# Band gaps of crystals of space group R-3m

The table below collects the band gaps for 11 crystals of space group R-3m, computed with LDA in SIESTA 5.4.2. One thing to keep in mind is that the structures were relaxed beforehand with a different method, HSE06. Keep in mind that the mean atomic mass is not an output of the calculations, because the formula fixes it.

```
crystal    band gap (eV)  mean atomic mass (u)
CuScO2               2.3                    35
BaSiF6               7.3                    35
ScAgO2               2.1                    46
BaSnF6               4.7                    46
AlAgO2               1.5                    42
BaGeF6               5.6                    40
YCuO2                2.7                    46
CuBiO2               0.4                    76
GaAgO2               0.7                    52
SrGe2PbO6            0.0                    54
MgCN2                3.7                    16
```

- Broadly, crystals with a larger band gap have a lower mean atomic mass, though not every pair follows this.
- Take BaSnF6 and CuScO2, though. The band gap of BaSnF6 is larger, 4.7 eV to 2.3 eV, but its mean atomic mass, at 46 u, is higher than the 35 u of CuScO2.
- Next, BaGeF6 and MgCN2 give us one more exception. Even though BaGeF6 has the larger band gap (5.6 eV, compared with 3.7 eV for MgCN2), the mean atomic mass of BaGeF6 is higher, at 40 u against 16 u.
- Nothing in the table has a band gap above that of BaSiF6, 7.3 eV, or below that of SrGe2PbO6, 0.0 eV.
- Averaging the band gap over the 3 crystals that contain fluorine gives 5.9 eV. Over the others it gives 1.7 eV.